**Crystals that contain vanadium: mean nearest-neighbour distance and formation energy**

For 11 crystals that contain vanadium, the mean nearest-neighbour distance and formation energy were calculated with PET-OMat-S. The calculations were run in UPET, and the results are collected in the table below. These calculations say nothing about whether every crystal listed can be made. Some of the crystals exist only on paper.

```
crystal    structure  mean nearest-neighbour distance (Å)  formation energy (eV/atom)
TiVWN3          Imm2                                2.066                      -0.926
TiVCN            R3m                                2.093                      -1.053
VAl          WC type                                2.724                      -0.143
VSb2          I4/mcm                                2.842                      -0.064
HfVMoC2          R3m                                2.133                      -0.474
VCr2       CdI2 type                                2.442                       0.279
Ti6VSiC4       P-6m2                                2.220                      -0.701
VCo2Pt2Ge      P-6m2                                2.463                      -0.158
VCu3SeS3         R3m                                2.265                      -0.587
VPdPt           Fddd                                2.690                      -0.439
VFeNiSi        I-4m2                                2.459                      -0.375
```

The mean nearest-neighbour distance and the formation energy tend to increase together. VPdPt and VCr2 run against this tendency. VPdPt has the larger mean nearest-neighbour distance (2.690 Å against 2.442 Å), yet its formation energy is lower (-0.439 eV/atom against 0.279 eV/atom). VCr2 and VFeNiSi have nearly the same mean nearest-neighbour distance, at 2.442 Å and 2.459 Å. Their formation energies, however, differ clearly: 0.279 eV/atom and -0.375 eV/atom.